### Density of states near the Fermi level and work function of films that contain niobium

We calculate the density of states near the Fermi level and work function of 8 films that contain niobium with rev-vdW-DF2 in CP2K and collect the values in the table below.

```
crystal,crystal structure,film,DOS within 0.2 eV of the Fermi level (states/eV per atom),work function (eV)
Nb2Mo3(100),C2/m,13.0 Å,0.733,3.83
Hf3Nb2W5C5(11-20),–,"8 Å, Nb at the surface",0.602,3.95
HfTaNbGe6(001),–,"14 Å, Hf at the surface",0.536,4.14
Nb3V2W3Si6Ge4(100),–,"12 Å, V at the surface",0.657,4.29
TaNb3Ru4(010),–,"12 Å, Nb at the surface",0.943,4.63
TiNbGa2(110),Pmmm,9.1 Å,0.855,4.86
TaNb2VRu4(010),–,"12 Å, V at the surface",0.924,4.90
TaNb2Ru4W(010),–,"12 Å, W at the surface",0.866,5.02
```

The table shows a tendency for the density of states near the Fermi level to increase with the work function. HfTaNbGe6(001) breaks the pattern relative to Nb2Mo3(100). Its work function is larger (4.14 eV against 3.83 eV), and still its density of states near the Fermi level is lower (0.536 states/eV per atom against 0.733 states/eV per atom).